Elastic constant C12, transverse speed of sound, elastic constant C33 and Poisson's ratio of crystals that contain hydrogen

The table below lists the elastic constant C12, transverse speed of sound, elastic constant C33 and Poisson's ratio of 15 crystals that contain hydrogen, as calculated with PET-MAD-S 1.6 in UPET.

<table>
<tr><th>crystal</th><th>C12 (GPa)</th><th>transverse speed of sound (km/s)</th><th>C33 (GPa)</th><th>Poisson's ratio</th></tr>
<tr><td>YZrHCl (R3m)</td><td>52.6</td><td>2.825</td><td>164.6</td><td>0.26</td></tr>
<tr><td>Rb4HCl3 (P4/mmm)</td><td>15.0</td><td>1.853</td><td>37.0</td><td>0.25</td></tr>
<tr><td>Ba2ZnH6 (I4/mmm)</td><td>4.3</td><td>2.528</td><td>64.2</td><td>0.18</td></tr>
<tr><td>LiGaPdH6 (P-31c)</td><td>53.3</td><td>2.674</td><td>98.0</td><td>0.29</td></tr>
<tr><td>CsRbH2 (R-3m)</td><td>3.9</td><td>1.784</td><td>22.3</td><td>0.15</td></tr>
<tr><td>BaSbH (R3m)</td><td>15.1</td><td>1.804</td><td>37.6</td><td>0.26</td></tr>
<tr><td>MgH2 (rutile)</td><td>39.1</td><td>4.920</td><td>129.2</td><td>0.22</td></tr>
<tr><td>PdSnH6 (R-3)</td><td>3.1</td><td>1.997</td><td>62.0</td><td>0.26</td></tr>
<tr><td>Rb3SiH7 (P4/mbm)</td><td>16.9</td><td>1.757</td><td>43.4</td><td>0.29</td></tr>
<tr><td>Li4PH (I4_1/a)</td><td>18.5</td><td>4.443</td><td>78.7</td><td>0.18</td></tr>
<tr><td>Sr2PH (P4/mmm)</td><td>30.2</td><td>2.845</td><td>101.4</td><td>0.23</td></tr>
<tr><td>SrAgHSe (P4/nmm)</td><td>26.3</td><td>2.080</td><td>59.0</td><td>0.28</td></tr>
<tr><td>MoH2 (fluorite)</td><td>109.0</td><td>3.834</td><td>328.9</td><td>0.26</td></tr>
<tr><td>Li4AsH (I4_1/a)</td><td>21.0</td><td>2.824</td><td>72.3</td><td>0.27</td></tr>
<tr><td>Ba2Hf2H3N3 (P-4m2)</td><td>72.5</td><td>2.979</td><td>182.3</td><td>0.24</td></tr>
</table>

In general, a higher elastic constant C33 goes together with a higher transverse speed of sound in this set, although the relation is not strict. YZrHCl and Li4PH illustrate that the relation is not strict: YZrHCl has the higher elastic constant C33 of the two (164.6 GPa against 78.7 GPa), yet the lower transverse speed of sound (2.825 km/s against 4.443 km/s). Of the crystals listed, 3 contain rubidium. Their transverse speed of sound averages 1.798 km/s, while the remaining crystals average 2.979 km/s. Among the crystals listed, MgH2 has the highest transverse speed of sound, at 4.920 km/s, and Rb3SiH7 the lowest, at 1.757 km/s.